Crystals of space group I4/mmm and their calculated band gap on the k-point mesh and volume per atom

Calculated band gap on the k-point mesh and volume per atom for 9 crystals of space group I4/mmm are given in the table. The calculations used PBE+U as implemented in VASP 6.6.1. Gaps under 0.1 eV are given as zero.

| crystal | gap on the k-point mesh (eV) | volume per atom (Å³) |
|---|---|---|
| GdDyNi2B8 | 0.00 | 10.1 |
| Y2Mn3Ag2O10 | 0.00 | 11.7 |
| Ba3Fe2O5F2 | 2.48 | 15.3 |
| Rb4Mn3CoF12 | 2.80 | 15.6 |
| GdMn4Zn8 | 0.00 | 15.8 |
| Ba3Cr2O6 | 0.25 | 15.9 |
| K2NaMn2F7 | 3.34 | 16.1 |
| GdNb2CuPd8 | 0.00 | 16.3 |
| Ba2MnTl2O6 | 0.00 | 16.6 |

The largest volume per atom in the table belongs to Ba2MnTl2O6 (16.6 Å³), and the smallest to GdDyNi2B8 (10.1 Å³). The band gap on the k-point mesh and the volume per atom vary largely independently of each other in these data.